Values of minimum direct gaps in crystals that contain sodium

Calculations with DD-r2SCANH in VASP 6.6.1 supplied the minimum direct gaps of the 9 crystals that contain sodium shown in the table. All structures had been relaxed with PBEsol prior to the calculations reported here. The mean atomic mass is not a calculated result but follows directly from the chemical formula.

\begin{tabular}{lrrr}
\hline
crystal & structure & minimum direct gap (eV) & mean atomic mass (u) \\
\hline
NaAl2AgTe4 & I-4 & 2.701 & 86.90 \\
NaTaO2 & P6\_3/mmc & 2.712 & 58.98 \\
NaTaO3 & cubic perovskite & 5.068 & 50.39 \\
Na2InH4ClO4 & P4/nmm & 7.374 & 22.02 \\
NaHS & Pmc2\_1 & 6.026 & 18.69 \\
Na2GaH4ClO4 & P4/nmm & 8.530 & 18.27 \\
Na2ScH4ClO4 & P4/nmm & 8.595 & 16.20 \\
Na2AlH4ClO4 & P4/nmm & 9.076 & 14.70 \\
Na2BH4ClO4 & P4/nmm & 9.334 & 13.36 \\
\hline
\end{tabular}

- The minimum direct gap ranges from 2.701 eV for NaAl2AgTe4 to 9.334 eV for Na2BH4ClO4.
- On the whole, the mean atomic mass falls as the minimum direct gap rises, though the trend admits exceptions.
- One departure from the trend concerns Na2InH4ClO4 and NaHS. The minimum direct gap is 7.374 eV for Na2InH4ClO4 and 6.026 eV for NaHS, while the mean atomic mass is 22.02 u and 18.69 u respectively, so the mean atomic mass of Na2InH4ClO4 is higher.